The table lists the maximum atomic spin moments of 8 crystals of space group R-3, calculated with PBE+U in SIESTA. These calculations were performed on structures that had already been relaxed at the PBE level. The column for the mean atomic mass is derived from the chemical formula of each crystal.

```
crystal,max. spin moment of an atom (μB),mean atomic mass (u)
TiMnO3,4.49,30.2
TiNiO3,1.74,30.9
TiCoO3,2.66,31.0
MnGeO3,4.56,35.1
Ca2LaFeO6,3.15,37.1
ZrMnO3,4.58,38.8
MnSnO3,4.60,44.3
HfMnO3,4.60,56.3
```

When one element is exchanged for the next heavier member of its group, as in TiMnO3 4.49 μB, ZrMnO3 4.58 μB, HfMnO3 4.60 μB, the maximum atomic spin moment rises each time. A tendency is seen for the mean atomic mass to be higher where the maximum atomic spin moment is larger. Against this tendency, the mean atomic mass of TiMnO3 (30.2 u) is lower than that of TiCoO3 (31.0 u), even though the maximum atomic spin moment of TiMnO3 (4.49 μB) is larger than that of TiCoO3 (2.66 μB).